Table of band gap and ionisation energy: films that contain oxygen

Here you will find 8 films that contain oxygen together with their band gap and ionisation energy. Every value comes from a vdW-DF-C09 calculation run in SIESTA. Structure relaxation was done in an earlier step, using r2SCAN.

| crystal | crystal structure | film | band gap (eV) | ionisation energy (eV) |
|---|---|---|---|---|
| TaAlO4(110) | I4_1md | 6.9 Å | 3.28 | 7.95 |
| HfSiO4(110) | I4_1/amd | 4.6 Å | 3.97 | 7.80 |
| HfSnO4(010) | Pnc2 | 7.3 Å | 2.31 | 7.61 |
| LiInSi2O6(001) | C2/c | 10.1 Å | 1.48 | 6.02 |
| SrHfO3(100) | Pnma | 8.7 Å | 3.64 | 5.60 |
| MgO(11-20) | wurtzite | 5.0 Å | 2.82 | 5.14 |
| CaLaAlO4(100) | I4mm | 7.4 Å | 3.58 | 4.81 |
| Y2HfO5(001) | Cmcm | 10.8 Å | 3.39 | 4.46 |

If you sort by band gap, HfSiO4(110) comes out on top with 3.97 eV, while LiInSi2O6(001) sits at the bottom with 1.48 eV. We see no clear connection between band gap and ionisation energy across these crystals.